Calculated density of states near the Fermi level, Young's modulus and Poisson's ratio of crystals that contain bismuth

For 7 crystals that contain bismuth we tabulate the density of states near the Fermi level, Young's modulus and Poisson's ratio. These are computed results, obtained with PBEsol using VASP.

| crystal | structure | DOS within 0.2 eV of the Fermi level (states/eV per atom) | Young's modulus (GPa) | Poisson's ratio |
|---|---|---|---|---|
| Ga2In2Bi3As | Pmm2 | 0.124 | 46.9 | 0.317 |
| LaBi | rock salt | 0.155 | 72.2 | 0.274 |
| BiO2 | I4_1/amd | 0.251 | 55.8 | 0.417 |
| PtBi | CsCl type | 0.418 | 61.8 | 0.421 |
| Rh2Bi | antifluorite | 0.468 | 105.2 | 0.387 |
| CoBi | NiAs type | 0.838 | 155.7 | 0.291 |
| HfCoBi | half-Heusler | 0.889 | 184.0 | 0.279 |

The Young's modulus and the density of states near the Fermi level tend to rise together: a higher Young's modulus mostly goes with a higher density of states near the Fermi level. The trend does not hold for LaBi and BiO2. Although the Young's modulus of LaBi is higher (72.2 GPa against 55.8 GPa), its density of states near the Fermi level of 0.155 states/eV per atom is lower than the 0.251 states/eV per atom of BiO2.